For 7 crystals with the cubic Laves structure, the table reports densities of states near the Fermi level as obtained from calculations with WC. These calculations were carried out in FLEUR MaX-R8.1. Before these calculations, all structures had been relaxed with PBEsol. Mean atomic masses are fixed by the composition. They do not depend on the calculations.

```
crystal	mean atomic mass (u)	DOS within 0.2 eV of the Fermi level (states/eV per atom)
YAl2	47.6	0.639
CaAl2	31.3	0.454
TaV2	94.3	1.308
ScAl2	33.0	0.615
ScNi2	54.1	0.715
HfTa2	180.1	2.083
LaAl2	64.3	0.642
```

- Across the table, the density of states near the Fermi level is highest for HfTa2 and lowest for CaAl2. The two values are 2.083 states/eV per atom and 0.454 states/eV per atom.
- Where the density of states near the Fermi level is higher, the mean atomic mass is usually higher as well.
- A counterexample is found in ScNi2 and LaAl2. With 0.715 states/eV per atom against 0.642 states/eV per atom, ScNi2 has the higher density of states near the Fermi level. With 54.1 u against 64.3 u, its mean atomic mass is still lower than that of LaAl2.